Below are electron affinity, minimum direct gap and ionisation energy for 7 films with (110) faces. Every value is a calculated result. The calculations used LDA and were run in Quantum ESPRESSO. The calculations start from structures that had already been relaxed with PBE.

```
crystal    crystal structure                     film  electron affinity (eV)  minimum direct gap (eV)  ionisation energy (eV)
LaH3(110)              Fm-3m                   11.8 Å                     2.2                    0.670                     2.9
PbSe(110)          rock salt                   17.6 Å                     4.2                    0.734                     5.0
SrH2(110)           fluorite                   10.4 Å                     2.3                    1.061                     3.4
ZnTe(110)        zinc blende                   13.1 Å                     4.0                    1.375                     5.4
MgO(110)           rock salt                   10.5 Å                     3.0                    2.047                     5.0
SiC(110)         zinc blende          6.2 Å, H-capped                     2.9                    2.388                     5.3
CsI(110)                   –  11 Å, Cs at the surface                     2.1                    3.270                     5.4
```

The ionisation energy and the minimum direct gap mostly rise together. Where the ionisation energy is higher, the minimum direct gap is usually larger too. ZnTe(110) and SiC(110) are an example of an exception. Although the ionisation energy of ZnTe(110) is higher, at 5.4 eV against 5.3 eV, its minimum direct gap is smaller, at 1.375 eV against 2.388 eV. The minimum direct gap is largest for CsI(110) (3.270 eV) and smallest for LaH3(110) (0.670 eV).